Below are the calculated shear modulus and transverse speed of sound of 12 crystals that contain aluminium. The calculations used PET-OMAD-S as implemented in UPET.

```
crystal                shear modulus (GPa)  transverse speed of sound (km/s)
Sc2AlN3 (I4/mmm)                     166.0                               6.2
Al2CoOs (P4/mmm)                     118.9                               3.4
TaAl2W5 (P-4m2)                      117.6                               2.8
Al2Ru3Si (P-3m1)                     110.7                               3.6
AlGa5N6 (Cm)                         103.4                               4.3
Sc2Al3In3N8 (Cmm2)                    59.1                               3.5
Al2CoCu (Heusler)                     57.1                               3.1
LiAlGe (half-Heusler)                 44.0                               3.6
AlGa3P4 (P3m1)                        43.4                               3.4
AlInSbAs (P3m1)                       25.0                               2.3
Zn2AlAgSe4 (I-42m)                    23.7                               2.1
AlIn3Sb4 (P3m1)                       20.9                               2.0
```

As a rule, though not without exceptions, the shear modulus is higher for crystals whose transverse speed of sound is higher. The comparison of LiAlGe with TaAl2W5 runs against the tendency: the transverse speed of sound of LiAlGe is higher (3.6 km/s against 2.8 km/s), whereas its shear modulus is lower (44.0 GPa against 117.6 GPa). Of all the entries, Sc2AlN3 reaches the highest shear modulus and AlIn3Sb4 the lowest, with 166.0 GPa and 20.9 GPa respectively. Calculations of this kind do not show whether all of these crystals can be made, and some of them exist only on paper.